Here I collect 9 point defects in crystals that contain indium together with their change in volume per atom, distance to the site's neighbours and substitution energy. All values come from my own PBEsol calculations in the unnamed code.

| crystal | crystal structure | defect | change in volume (%) | mean distance to neighbours (Å) | substitution energy (eV) |
|---|---|---|---|---|---|
| In2O3 | R-3c | Cu-doped, cell of 30 atoms | -2.09 | 2.06 | 3.832 |
| AlInB2P4 | Amm2 | Sn-doped, cell of 32 atoms | 1.43 | 2.48 | 1.969 |
| InAs | zinc blende | Na-doped, cell of 32 atoms | 0.64 | 2.75 | 1.763 |
| GaInAs2 | R3m | Sn-doped, cell of 28 atoms | 2.44 | 2.68 | 0.875 |
| AlIn5N6 | P3m1 | Se-doped, cell of 36 atoms | 4.10 | 2.58 | 0.655 |
| In2AsP | Pmn2_1 | Sb-doped, cell of 32 atoms | 1.60 | 2.77 | 0.443 |
| GaInSb2 | Cm | Cd-doped, cell of 24 atoms | -0.88 | 2.75 | 0.422 |
| InCuSe2 | I-42d | Cd-doped, cell of 32 atoms | -0.34 | 2.62 | 0.217 |
| AlIn3N4 | Cm | O-doped, cell of 32 atoms | 0.64 | 2.16 | -2.209 |

If we sort the table by change in volume per atom, Cu-doped In2O3 comes at one end with -2.09 % and Se-doped AlIn5N6 at the other with 4.10 %. Knowing the change in volume per atom of a crystal in this table tells us little about its distance to the site's neighbours. I treat all defects as neutral, with energies referred to atoms exchanged with the pure elements.